Below you will find 9 crystals that contain cadmium, each with its static permittivity and Debye temperature as calculated in Quantum ESPRESSO with PBE.

```
crystal          static relative permittivity  elastic Debye temperature (K)
MgCdSeS (P3m1)                           8.63                          231.2
MgZnCdS3 (P3m1)                          8.84                          286.1
Sr3CdF8 (Pm-3m)                          8.93                          318.1
Sc2CdS4 (I-4)                            9.05                          199.5
ZnBeCdS3 (P3m1)                          9.62                          329.1
BeCdSi2P4 (I-4)                         12.27                          490.8
Cd3PbF8 (Pm-3m)                         12.70                          249.9
Cd4P6ICl (C2)                           16.99                          262.2
CdPb3F8 (Pm-3m)                         22.85                          225.0
```

There is no clear pattern linking the static permittivity to the Debye temperature in these data.